# Computed effective electron mass, formation energy and mean nearest-neighbour distance of crystals of space group Cm

The table lists the effective electron mass, formation energy and mean nearest-neighbour distance of 12 crystals of space group Cm, calculated with r2SCAN+D3(BJ) in the unnamed code.

<table>
<tr><th>crystal</th><th>electron mass (mₑ)</th><th>formation energy (eV/atom)</th><th>mean nearest-neighbour distance (Å)</th></tr>
<tr><td>NaZr2HO5</td><td>1.27</td><td>-2.8680</td><td>1.81</td></tr>
<tr><td>Nb2SeS3Br4</td><td>1.21</td><td>-1.1165</td><td>2.43</td></tr>
<tr><td>NbReMoS6</td><td>0.82</td><td>-1.0729</td><td>2.40</td></tr>
<tr><td>NaHf2HO5</td><td>0.64</td><td>-2.8928</td><td>1.80</td></tr>
<tr><td>ScGaO3</td><td>0.48</td><td>-2.8959</td><td>1.91</td></tr>
<tr><td>GeSn2Se5S</td><td>0.36</td><td>-0.3618</td><td>2.59</td></tr>
<tr><td>Sn3Se5S</td><td>0.34</td><td>-0.4649</td><td>2.66</td></tr>
<tr><td>Ga3In3Te4Se2</td><td>0.25</td><td>-0.4783</td><td>2.61</td></tr>
<tr><td>AlGa2In3Se3S3</td><td>0.20</td><td>-0.7236</td><td>2.48</td></tr>
<tr><td>In4TeSeS2</td><td>0.16</td><td>-0.6404</td><td>2.58</td></tr>
<tr><td>GaCdCuS3</td><td>0.15</td><td>-0.7534</td><td>2.30</td></tr>
<tr><td>AlGa2In3Sb6</td><td>0.04</td><td>-0.1883</td><td>2.69</td></tr>
</table>

The formation energy is highest for AlGa2In3Sb6 (-0.1883 eV/atom) and lowest for ScGaO3 (-2.8959 eV/atom). A higher formation energy is, in most cases, accompanied by a larger mean nearest-neighbour distance. The trend does not hold for GaCdCuS3 and Nb2SeS3Br4. Although the formation energy of GaCdCuS3 is higher (-0.7534 eV/atom compared with -1.1165 eV/atom), its mean nearest-neighbour distance is smaller, at 2.30 Å against 2.43 Å. Averaged over the 3 crystals that contain oxygen, the formation energy is -2.8856 eV/atom, against -0.6445 eV/atom for the other crystals.